### Results for sheets that contain tantalum: work function and density of states near the Fermi level

This table covers 10 sheets that contain tantalum. For each it gives work function and density of states near the Fermi level, as calculated with r2SCAN+rVV10 using VASP 6.6.1. The crystal structures used here were relaxed beforehand with PBE+D3(BJ).

```
crystal	form	work function (eV)	DOS within 0.2 eV of the Fermi level (states/eV per atom)
Zr3TaSe8	single layer	5.127	0.297
TaMoSe4	single layer	5.588	0.557
TaSe2	3 layers	5.580	0.769
Ta2ReMoS8	2 layers	5.660	0.323
TaS2	3 layers	5.175	0.460
Hf2TaSe4S2	single layer	5.094	0.301
HfTaTe2S2	2 layers	4.741	0.496
TaMoS4	single layer	6.088	0.402
TaWSe4	3 layers	5.539	0.492
ZrTaS4	2 layers	5.312	0.357
```

The density of states near the Fermi level ranges from 0.297 states/eV per atom for Zr3TaSe8 to 0.769 states/eV per atom for TaSe2. Knowing the work function of a crystal here says little about its density of states near the Fermi level. For work function, TaMoSe4 and TaSe2 are close, at 5.588 eV and 5.580 eV. For density of states near the Fermi level they are far apart, at 0.557 states/eV per atom and 0.769 states/eV per atom. The 6 crystals that contain sulfur have a mean density of states near the Fermi level of 0.390 states/eV per atom. The rest average 0.529 states/eV per atom.